Calculated net spin moment per atom, density of states near the Fermi level and work function of films with (010) faces

The following table gathers calculated net spin moment per atom, density of states near the Fermi level and work function for 6 films with (010) faces. The calculations were performed in VASP 6.6.1 at the LDA level. The crystal structures had previously been relaxed with PBEsol.

| crystal | crystal structure | film | net moment per atom (μB) | DOS within 0.2 eV of the Fermi level (states/eV per atom) | work function (eV) |
|---|---|---|---|---|---|
| Ir3Ru3Se2O10(010) | – | 10 Å, Se at the surface | 0.00 | 0.7 | 5.4 |
| FeB4(010) | Pnnm | 5.3 Å | 0.03 | 0.5 | 6.1 |
| FeNiB(010) | Ima2 | 10.0 Å | 0.73 | 0.9 | 4.4 |
| FeCoRu(010) | – | 8 Å, Ru at the surface | 1.30 | 1.5 | 5.4 |
| FeCo(010) | Cmmm | 4.0 Å | 2.21 | 1.0 | 5.2 |
| Fe2Co(010) | – | 8 Å, Fe at the surface | 2.24 | 1.1 | 5.2 |

The density of states near the Fermi level and the net spin moment per atom broadly rise together: where the one is higher, the other is usually larger as well. Compare Ir3Ru3Se2O10(010) with FeB4(010). With 0.7 states/eV per atom against 0.5 states/eV per atom, Ir3Ru3Se2O10(010) has a higher density of states near the Fermi level, yet its net spin moment per atom of 0.00 μB is smaller than the 0.03 μB of FeB4(010).